## Mean nearest-neighbour distance and band gap for a set of crystals of space group P-3m1 that contain fluorine

This table lists the mean nearest-neighbour distance and band gap of 14 crystals of space group P-3m1 that contain fluorine. All values were calculated with PBEsol in Quantum ESPRESSO 7.5. Keep in mind that PBEsol usually gives band gaps below the measured ones.

```
crystal  mean nearest-neighbour distance (Å)  band gap (eV)
AgHg2F3                                 2.51          0.000
Cu2AgF3                                 2.22          0.000
Sc3C2F                                  2.26          0.336
Li2AgF3                                 2.09          2.032
Li2MnF6                                 1.85          2.210
SrPb2F6                                 2.51          4.645
K2SnF6                                  2.16          5.302
Cs2SnF6                                 2.24          5.548
Ba2CaF6                                 2.48          6.422
Ba2SrF6                                 2.57          6.622
BaCa2F6                                 2.35          6.692
Rb2ZrF6                                 2.21          6.974
SrCa2F6                                 2.35          6.990
Cs2ZrF6                                 2.25          7.060
```

Sorting by band gap does not put the crystals in any recognisable order of mean nearest-neighbour distance. The 3 crystals that contain silver have a mean band gap of 0.677 eV. The others have a mean of 5.346 eV.